Record of mean nearest-neighbour distance and band gap for crystals of space group I4/mmm

Below: mean nearest-neighbour distance and band gap for 6 crystals of space group I4/mmm, as calculated with revPBE+D3(BJ) in CP2K. The column for mean atomic mass came from the chemical formula alone, not from any calculation. Calculated with revPBE+D3(BJ), band gaps tend to fall below measured ones.

| crystal | mean atomic mass (u) | mean nearest-neighbour distance (Å) | band gap (eV) |
|---|---|---|---|
| Mg5Zn2O7 | 26 | 2.1118 | 2.5 |
| Mg5Cd2O7 | 33 | 2.1172 | 1.3 |
| CsAuBr3 | 114 | 2.7867 | 0.4 |
| CsAuI3 | 142 | 2.9997 | 0.4 |
| AgTe2Se | 111 | 2.8827 | 0.0 |
| AgTeSe2 | 98 | 2.8177 | 0.0 |

Crystals with a larger mean nearest-neighbour distance mostly had a smaller band gap. CsAuI3 and AgTeSe2 were one exception. Although CsAuI3 had the larger mean nearest-neighbour distance (2.9997 Å, against 2.8177 Å for AgTeSe2), its band gap of 0.4 eV was larger than the 0.0 eV of AgTeSe2. Mg5Zn2O7 and Mg5Cd2O7 had nearly the same mean nearest-neighbour distance (2.1118 Å and 2.1172 Å) but clearly different values of band gap (2.5 eV and 1.3 eV).